A table of crystals of space group R3m with their minimum direct gaps

For 7 crystals of space group R3m, the minimum direct gaps were calculated with PBEsol, using Elk, and are collected in the table that follows. It should be mentioned that the crystal structures had been relaxed with PBE before these values were calculated. The mean atomic mass in the table is not a result of the calculations. It follows directly from the chemical formula.

| crystal | mean atomic mass (u) | minimum direct gap (eV) |
|---|---|---|
| ZnCdTe2 | 108.2 | 0.52 |
| HfSiC2 | 57.6 | 1.20 |
| AlInP2 | 50.9 | 1.35 |
| NaAgBrCl | 61.6 | 2.14 |
| AlBiO3 | 56.8 | 2.93 |
| NaNbO3 | 32.8 | 3.40 |
| SrZrO3 | 45.4 | 3.76 |

The minimum direct gap and the mean atomic mass tend to move in opposite directions: where the minimum direct gap is larger, the mean atomic mass is mostly lower. The tendency does not hold in every case. Compare NaAgBrCl and HfSiC2: the former has the larger minimum direct gap (2.14 eV against 1.20 eV), but its mean atomic mass is higher (61.6 u against 57.6 u). Averaged over the 3 crystals that contain oxygen, the minimum direct gap is 3.36 eV. For the remaining crystals the mean is 1.30 eV.